The table below lists the distance to the site's neighbours and change in volume per atom of 14 point defects in crystals that contain indium, as calculated with r2SCAN in the unnamed code.

| crystal | crystal structure | defect | mean distance to neighbours (Å) | change in volume (%) |
|---|---|---|---|---|
| AgInTe2 | I-42d | I-doped, cell of 32 atoms | 3.06 | 1.732 |
| AlGaIn2Sb4 | P3m1 | Pb-doped, −2.4% biaxial strain in the (0001) plane, cell of 32 atoms | 2.91 | 0.987 |
| In2Au | antifluorite | 12.5% Ag | 2.85 | −1.682 |
| Al6InSb7 | R3m | Hg-doped, cell of 56 atoms | 2.77 | −0.241 |
| Ga3InSb4 | R3m | Hg-doped, cell of 32 atoms | 2.76 | 0.814 |
| InSb | wurtzite | Ge-doped, cell of 36 atoms | 2.64 | −1.298 |
| CuInS2 | I-42d | Na-doped, cell of 40 atoms | 2.63 | 0.362 |
| In4PN3 | P-43m | S-doped, cell of 32 atoms | 2.51 | 0.057 |
| ScInN2 | Pmn2_1 | S-doped, cell of 32 atoms | 2.49 | 3.939 |
| In6AsP5 | C222 | Ga-doped, cell of 24 atoms | 2.43 | −1.904 |
| Sc2InN3 | Immm | C-doped, cell of 30 atoms | 2.29 | 0.830 |
| Zn2In2CdO6 | R3m | Au-doped, cell of 44 atoms | 2.21 | 1.155 |
| InCuO2 | C2/m | Cd-doped, +0.75% biaxial strain in the (11-20) plane, cell of 36 atoms | 2.12 | 0.950 |
| In2Si2O7 | C2/m | Fe-doped, cell of 44 atoms | 1.80 | 1.115 |

Ordering the crystals by change in volume per atom does not bring any evident order to their distance to the site's neighbours.